For 14 films that contain antimony, the table gives the mean nearest-neighbour distance and density of states near the Fermi level as obtained from PBEsol calculations carried out with VASP.

| crystal | crystal structure | film | mean nearest-neighbour distance (Å) | DOS within 0.2 eV of the Fermi level (states/eV per atom) |
|---|---|---|---|---|
| Pd3Sb2As4(001) | – | 9 Å, Sb at the surface | 2.47 | 0.391 |
| CoAuSb4(110) | P2/m | 6.3 Å | 2.48 | 0.491 |
| NiCuSb2(11-20) | P-3m1 | 14.2 Å | 2.52 | 0.438 |
| TiGaSb(100) | Fdd2 | 3.9 Å | 2.61 | 0.659 |
| MgCuSb(110) | half-Heusler | 10.9 Å | 2.61 | 0.182 |
| CrSb2(010) | Pnnm | 10.1 Å | 2.69 | 0.688 |
| LiMgSb(110) | half-Heusler | 11.2 Å | 2.71 | 0.078 |
| NbSb2(110) | C2/m | 13.4 Å | 2.82 | 0.424 |
| NaZnSb(100) | – | 11 Å, Na at the surface | 2.82 | 0.080 |
| Si2Sn3Sb5(100) | – | 15 Å, Si at the surface | 2.91 | 0.492 |
| Sn2Sb3(11-20) | – | 11 Å, Sn at the surface | 2.94 | 0.579 |
| YSb(110) | rock salt | 8.7 Å | 3.00 | 0.250 |
| In5Bi3Sb2(100) | – | 12 Å, Sb at the surface | 3.02 | 0.439 |
| La2BiSb(11-20) | R-3m | 6.9 Å | 3.20 | 0.537 |

The density of states near the Fermi level ranges from 0.078 states/eV per atom for LiMgSb(110) to 0.688 states/eV per atom for CrSb2(010). Between the density of states near the Fermi level and the mean nearest-neighbour distance there is no clear relation in this table.